## Crystals of the CsCl type and their Drude plasma energy and volume per atom

Below are 10 crystals of the CsCl type. For each, the Drude plasma energy and volume per atom are given. The values come from vdW-DF-cx calculations in VASP 6.6.1.

```
crystal  Drude plasma energy (eV)  volume per atom (Å³)
MgAu                         8.79                  17.4
TiMo                         8.62                  15.3
NbMo                         8.43                  16.5
TaMo                         8.14                  16.4
AlRu                         7.80                  13.3
GaRu                         7.53                  13.4
AlNi                         7.26                  11.8
RuSi                         5.63                  12.4
AlRh                         4.89                  13.2
AlCo                         4.02                  11.3
```

There is a positive tendency. Where the Drude plasma energy is higher, the volume per atom is mostly larger too. Not every pair fits. For AlNi the Drude plasma energy is 7.26 eV and the volume per atom is 11.8 Å³. For AlRh they are 4.89 eV and 13.2 Å³. The volume per atom of AlNi is smaller, although its Drude plasma energy is higher. Of all entries, MgAu has the largest volume per atom: 17.4 Å³. At the other end is AlCo, with 11.3 Å³.